# Calculated minimum optical phonon frequency, density and formation energy for crystals that contain iridium

Below you find the minimum optical phonon frequency, density and formation energy of 17 crystals that contain iridium. None of these values were measured. They were calculated with SevenNet-l3i5 in SevenNet 0.13.0.

```
crystal      structure  min. optical phonon at Γ (cm⁻¹)  density (g/cm³)  formation energy (eV/atom)
ZrAlIr4          F-43m                              −53             14.7                     −0.4543
AlAgPtIr          P4mm                               65             14.0                     −0.2816
Ir2SiGe           P2_1                               68             13.6                     −0.4319
PdIr3Si2Ge2         Pm                               70             12.0                     −0.5302
NiIrRu2Ge2       P-4m2                               65             11.7                     −0.1503
VFeIrGe          F-43m                               83             11.7                     −0.2321
PtIr2RuSi4          Pm                               60             11.5                     −0.6742
Al4NiPt2Ir        Pmm2                              −25             11.1                     −0.9087
CoPtIr2Si4          Pm                               51             11.0                     −0.6426
HfNiIrSi2         Cccm                               22             11.0                     −0.8316
Ir2Si3           P-3m1                               57             10.3                     −0.4925
KLuIrO4           I4mm                             −114              8.4                     −1.7366
Ni3IrSi4        Pmc2_1                               67              7.7                     −0.5592
Sc2V2CuIr       P4/mmm                               67              7.6                     −0.1687
NaLaIrO4          I4mm                               54              7.2                     −1.8305
NiIrRu2Si8         R3m                               51              6.4                     −0.4201
Al5CuIr             Cm                               94              6.1                     −0.4246
```

The formation energy and the density do not follow each other in any clear way. Knowing one does not tell you the other in this table. The formation energy hardly differs between Ir2SiGe (−0.4319 eV/atom) and Al5CuIr (−0.4246 eV/atom). The density differs clearly: 13.6 g/cm³ for Ir2SiGe, 6.1 g/cm³ for Al5CuIr. Which crystal has the highest density? The answer is ZrAlIr4, with 14.7 g/cm³. The lowest density is found for Al5CuIr, with 6.1 g/cm³. Let us compare averages. The 4 crystals that contain germanium have a mean density of 12.2 g/cm³. The rest have a mean density of 9.8 g/cm³.

Look at the signs of the phonon frequencies in this table. A negative value here stands for an imaginary frequency. An imaginary frequency means that the structure is not stable in this form.